**Calculated density, mean nearest-neighbour distance, maximum zone-centre phonon frequency without LO shift and minimum optical phonon frequency of crystals that contain ruthenium**

Here we collect 7 crystals that contain ruthenium together with their density, mean nearest-neighbour distance, maximum zone-centre phonon frequency without LO shift and minimum optical phonon frequency. Every value was calculated with PET-OMat-S+D3(BJ), using UPET.

| crystal | structure | density (g/cm³) | mean nearest-neighbour distance (Å) | max. phonon at Γ, no LO shift (cm⁻¹) | min. optical phonon at Γ (cm⁻¹) |
|---|---|---|---|---|---|
| NbRuBi | half-Heusler | 10.9 | 2.711 | 213.59 | 163 |
| RuSb2 | Pnnm | 9.1 | 2.623 | 254.33 | 89 |
| TiAlIrRu | P4mm | 11.1 | 2.597 | 417.19 | 147 |
| NbRuAs | half-Heusler | 8.6 | 2.562 | 252.14 | 201 |
| NbRuP | half-Heusler | 7.7 | 2.512 | 282.94 | 260 |
| Ru4SiGe3 | R3 | 9.8 | 2.426 | 408.57 | 121 |
| NaRuO2 | R-3m | 6.0 | 2.149 | 490.61 | 181 |

Crystals with a larger mean nearest-neighbour distance mostly have a lower maximum zone-centre phonon frequency without LO shift. TiAlIrRu and NbRuP go against the tendency. Although the mean nearest-neighbour distance of TiAlIrRu is larger (2.597 Å versus 2.512 Å), its maximum zone-centre phonon frequency without LO shift is higher than that of NbRuP (417.19 cm⁻¹ versus 282.94 cm⁻¹).